The table lists 10 crystals of space group R3 with their volume per atom, formation energy and density of states near the Fermi level. We calculated these values with PBE, using SIESTA. The mean atomic mass column requires no calculation. The formula alone determines it.

| crystal | mean atomic mass (u) | volume per atom (Å³) | formation energy (eV/atom) | DOS within 0.2 eV of the Fermi level (states/eV per atom) |
|---|---|---|---|---|
| Ni3Si4Ge | 45.1 | 13.12 | -0.02 | 0.4 |
| Nb3AlCuMo3 | 82.1 | 16.14 | -0.03 | 1.1 |
| Nb3AlPtMo3 | 98.6 | 16.51 | -0.25 | 1.2 |
| Pd4Si3Ge | 72.8 | 15.06 | -0.34 | 0.3 |
| VCo3Si3Ge | 48.1 | 12.14 | -0.35 | 1.0 |
| Ni3IrSi4 | 60.1 | 12.14 | -0.47 | 0.3 |
| NiIr3Si4 | 93.5 | 13.17 | -0.56 | 0.3 |
| Co3NiSi4 | 43.5 | 11.06 | -0.57 | 0.4 |
| TiRu2BiO6 | 55.5 | 12.12 | -1.41 | 0.7 |
| TiFe2BiO6 | 46.5 | 11.87 | -1.74 | 0.8 |

Nb3AlPtMo3 has the largest volume per atom in the table, at 16.51 Å³. Co3NiSi4 has the smallest, at 11.06 Å³. Crystals with a higher mean atomic mass tend to have a larger volume per atom. The trend is not strict. An exception appears for TiRu2BiO6 and Ni3Si4Ge. Their mean atomic masses are 55.5 u and 45.1 u, so the mean atomic mass of TiRu2BiO6 is higher. Their volumes per atom are 12.12 Å³ and 13.12 Å³, so the volume per atom of TiRu2BiO6 is smaller.